# Computed effective hole mass and band gap for a set of crystals with the antifluorite structure

Below are 7 crystals with the antifluorite structure with their effective hole mass and band gap. All values were calculated with GLLB-SC using GPAW 26.7.0. All calculations use structures relaxed earlier with PBEsol.

| crystal | hole mass (mₑ) | band gap (eV) |
|---|---|---|
| Li2O | 1.051 | 9.2 |
| Li2S | 0.833 | 6.0 |
| Li2Se | 0.668 | 5.2 |
| Rb2Se | 3.167 | 5.1 |
| Na2Se | 1.085 | 4.8 |
| Na2Te | 0.850 | 4.5 |
| Li2Te | 0.526 | 4.3 |

Of all entries, Li2O has the largest band gap, at 9.2 eV, and Li2Te the smallest, at 4.3 eV. In this table, band gap and effective hole mass show no clear relation. The series Li2O 9.2 eV, Li2S 6.0 eV, Li2Se 5.2 eV, Li2Te 4.3 eV changes one element down a group, and each step gives a fall in band gap.